# Point defects in crystals that contain oxygen compared by change in volume per atom, maximum gap near the Fermi level and distance to the site's neighbours

For 8 point defects in crystals that contain oxygen, the table gives change in volume per atom, maximum gap near the Fermi level and distance to the site's neighbours as calculated with r2SCAN in VASP 6.6.1.

\begin{tabular}{lrrrrr}
\hline
crystal & crystal structure & defect & change in volume (\%) & max. gap near the Fermi level (eV) & mean distance to neighbours (Å) \\
\hline
HfO2 & rutile & 12.5\% F & 2.55 & 4.07 & 2.2882 \\
Ba2ZnGe2O7 & P-42\_1m & Ga-doped, cell of 24 atoms & 0.47 & 3.56 & 1.8482 \\
Ba3Zr2O7 & I4/mmm & 14.3\% Cl & 9.43 & 3.27 & 2.6866 \\
HfSn3O8 & C222 & 12.5\% N & 1.73 & 1.89 & 2.1265 \\
NaNO2 & Imm2 & 12.5\% C & 0.48 & 1.59 & 1.2437 \\
WSnO4 & P2\_13 & In-doped, cell of 24 atoms & -1.67 & 1.46 & 2.2113 \\
VMnCuO4 & Cmcm & Sn-doped, cell of 28 atoms & 1.95 & 0.96 & 1.9589 \\
GeO2 & rutile & 6.25\% P & 7.79 & 0.84 & 2.1728 \\
\hline
\end{tabular}

With 4.07 eV, HfO2 with 12.5% F has the largest maximum gap near the Fermi level in the table, while GeO2 with 6.25% P has the smallest, 0.84 eV. In this table the maximum gap near the Fermi level and the distance to the site's neighbours show no clear relation.